We run r2SCAN calculations in VASP on 10 crystals that contain carbon and collect their density, minimum direct gap and mean nearest-neighbour distance in the table below.

```
crystal,structure,density (g/cm³),minimum direct gap (eV),mean nearest-neighbour distance (Å)
MgCN2,P6_3/mmc,2.47,4.54,1.467
Li2CO3,P6_3/mcm,2.56,4.83,1.570
CaCd2C3N6,C2/m,3.90,3.21,1.523
TiSi4C5,I-4m2,3.36,1.31,1.904
Si9C,I-4,2.49,1.35,2.134
NaLiB2C2,P-6m2,2.46,1.52,1.899
Ti2CN4,P-3m1,3.69,1.74,1.646
CaP2C,R-3m,1.75,1.05,1.966
GeSnC14,P-4m2,4.87,2.02,1.671
Na2CO3,C2/m,2.63,4.96,1.661
```

Mean nearest-neighbour distance and minimum direct gap tend to pull in opposite directions here: a larger mean nearest-neighbour distance usually comes with a smaller minimum direct gap. Na2CO3 breaks this: its mean nearest-neighbour distance is 1.661 Å against 1.523 Å for CaCd2C3N6, so it has the larger mean nearest-neighbour distance, yet its minimum direct gap of 4.96 eV is larger than the 3.21 eV of CaCd2C3N6.